## Calculated longitudinal speed of sound and formation energy of crystals that contain silicon

The table below collects the calculated longitudinal speed of sound and formation energy of 8 crystals that contain silicon, obtained with LDA in Quantum ESPRESSO 7.5.

\begin{tabular}{lrrr}
\hline
crystal & structure & longitudinal speed of sound (km/s) & formation energy (eV/atom) \\
\hline
TiSi & Cmmm & 7.2 & -0.63 \\
MnSi & CsCl type & 8.1 & -0.46 \\
Mg2Si & antifluorite & 7.7 & -0.17 \\
FeSi & CsCl type & 8.0 & -0.69 \\
SiGe & NiAs type & 5.1 & 0.29 \\
TiSiO4 & Cmmm & 10.5 & -3.24 \\
CoPtSi & half-Heusler & 5.4 & -0.58 \\
SiSn & Pmma & 4.8 & 0.14 \\
\hline
\end{tabular}

Broadly, the longitudinal speed of sound and the formation energy move in opposite directions, with some exceptions. An exception appears with MnSi and TiSi. Although MnSi has the higher longitudinal speed of sound (8.1 km/s against 7.2 km/s), its formation energy of -0.46 eV/atom is higher than the -0.63 eV/atom of TiSi. Mg2Si and CoPtSi likewise run against the tendency, since Mg2Si combines a higher longitudinal speed of sound (7.7 km/s versus 5.4 km/s for CoPtSi) with a formation energy of -0.17 eV/atom, which is higher than the -0.58 eV/atom found for CoPtSi. Of the crystals listed, TiSiO4 has the highest longitudinal speed of sound, 10.5 km/s, and SiSn the lowest, 4.8 km/s.